**Worked example: net spin moments per atom of crystals of space group P6/mmm**

Consider the following 18 crystals of space group P6/mmm. Their net spin moments per atom were calculated using FLEUR at the PBE level, and the results are given in the table. The crystal structures had been relaxed beforehand with PBEsol. The mean atomic mass column is obtained from the formula alone, not from the computed results.

```
crystal	net moment per atom (μB)	mean atomic mass (u)
Li3LaMn2	0.00	44.93
SmNi2Si3	0.95	58.67
Ni	0.62	58.69
GdNi2Si3	1.13	59.82
ZnCo	0.61	62.16
YCo5	1.16	63.93
EuYAl6Ru4	0.61	67.25
HfMn6Ge6	0.87	72.61
TbYGa4	1.00	87.79
FeNiSn2	0.44	87.99
EuCo3Ag2	1.83	90.75
LuMn6Sn6	0.98	93.60
HfMn6Sn6	0.98	93.88
LuCo3Ag2	0.68	94.58
EuAg5	1.19	115.22
CeIr3B2	0.09	123.07
NdIr3B2	0.56	123.75
EuAu5	1.16	189.47
```

In this table there is no clear relation between the net spin moment per atom and the mean atomic mass. The 3 crystals that contain silver have a mean net spin moment per atom of 1.23 μB, while the others average 0.74 μB.